Table entries give the outward shift of the neighbours and maximum shift of a host atom for 9 point defects in crystals that contain zinc. These values come from Stillinger-Weber calculations carried out in LAMMPS.

```
crystal,crystal structure,defect,mean outward shift of neighbours (Å),max. shift of a host atom (Å)
ZnSe,wurtzite,"Zn-on-Se antisite, cell of 36 atoms",0.061,0.061
Zn6TeSe3S2,Pm,"S vacancy (site 2 of 2), cell of 23 atoms",0.060,0.101
ZnCd3S4,Cm,"S vacancy (site 1 of 4), cell of 31 atoms",0.049,0.118
CdZnS2,P3m1,"S vacancy (next to 3 Cd and 1 Zn), cell of 35 atoms",-0.080,0.103
Zn6Te3SeS2,P3m1,"Te vacancy (site 3 of 3), cell of 35 atoms",-0.112,0.167
Zn5HgTe6,P3m1,"Te vacancy (site 4 of 6), cell of 35 atoms",-0.126,0.162
ZnHgS2,P3m1,"Hg vacancy, cell of 35 atoms",-0.287,0.465
Zn3Te2Se,Cmc2_1,"Zn vacancy (site 1 of 3), cell of 23 atoms",-0.371,0.384
ZnHg2Te3,Cm,"Zn vacancy (site 2 of 2), cell of 23 atoms",-0.434,0.495
```

The maximum shift of a host atom ranges from 0.061 Å for the Zn-on-Se antisite in ZnSe to 0.495 Å for the Zn vacancy in ZnHg2Te3. Crystals with a larger outward shift of the neighbours tend to have a smaller maximum shift of a host atom.

The tendency does not hold for the S vacancy in ZnCd3S4 and the S vacancy in CdZnS2. Of the two, the S vacancy in ZnCd3S4 has the larger outward shift of the neighbours, at 0.049 Å compared with -0.080 Å. Its maximum shift of a host atom, however, is larger: 0.118 Å compared with 0.103 Å. The 3 crystals that contain mercury have a mean maximum shift of a host atom of 0.374 Å. For the others, the mean is 0.156 Å.